# Results for crystals of space group Pmm2 that contain sulfur: band gaps

The table lists the band gaps of 10 crystals of space group Pmm2 that contain sulfur, which I calculated with r2SCAN in VASP. The geometries used here had been relaxed with PBE in advance. Only the mean atomic mass is not a calculated quantity here, since it follows from the formula.

```
crystal       band gap (eV)  mean atomic mass (u)
NaInSO                  0.5                 46.47
InCuSO                  0.0                 56.61
Zn3CdTeSeS2             1.3                 72.41
NaSbTeS                 0.0                 76.10
Zn3HgSe2S2              1.0                 77.35
HfTiPb2S6               0.9                 83.31
NaBiTeS                 0.0                 97.91
Sn2Pb2TeSeS2            0.0                115.31
Ge2Pb2Te2SeS            0.5                115.74
Pb2SeS                  0.8                131.36
```

Across these crystals, the band gap shows no clear dependence on the mean atomic mass. Averaged over the 3 crystals that contain sodium, the band gap is 0.2 eV, against 0.6 eV for the rest. With a mean atomic mass of 76.10 u for NaSbTeS and 77.35 u for Zn3HgSe2S2, the two are close, yet the band gap differs clearly: 0.0 eV against 1.0 eV.